For 10 crystals of space group I4/mmm that contain oxygen, we calculated the density, volume per atom and formation energy with SevenNet-0+D3(BJ), using SevenNet 0.13.0. The results are collected in the table. The mean atomic mass follows from the formula of each crystal, so it is not a calculated result.

| crystal | density (g/cm³) | volume per atom (Å³) | mean atomic mass (u) | formation energy (eV/atom) |
|---|---|---|---|---|
| Ba4CaO5 | 5.53 | 20.086 | 66.94 | -2.698 |
| Ba4PbO5 | 6.68 | 20.784 | 83.65 | -2.354 |
| Ba2Hf2S5O | 5.92 | 22.677 | 80.79 | -2.242 |
| Hf2N2O | 7.76 | 17.157 | 80.20 | -2.232 |
| Zr2N2O | 4.18 | 17.994 | 45.29 | -2.016 |
| BaO2 | 5.52 | 16.986 | 56.44 | -2.016 |
| Ti2N2O | 3.28 | 14.129 | 27.95 | -1.964 |
| Bi2SeO2 | 9.54 | 18.410 | 105.79 | -1.113 |
| NaCuO | 3.86 | 14.689 | 34.18 | -1.006 |
| RbAgO | 4.74 | 24.459 | 69.78 | -0.790 |

The largest volume per atom in the table belongs to RbAgO and the smallest volume per atom to Ti2N2O. The volume per atom and the mean atomic mass tend to move together in this table, although not every pair of crystals follows the pattern. RbAgO and Bi2SeO2 go against this tendency. The volume per atom is 24.459 Å³ for RbAgO and 18.410 Å³ for Bi2SeO2, so it is larger for RbAgO, but the mean atomic mass of RbAgO is lower: 69.78 u compared with 105.79 u. The series Ti2N2O 14.129 Å³, Zr2N2O 17.994 Å³, Hf2N2O 17.157 Å³ replaces one element by the next one down its group, yet the volume per atom goes up at some steps and down at others.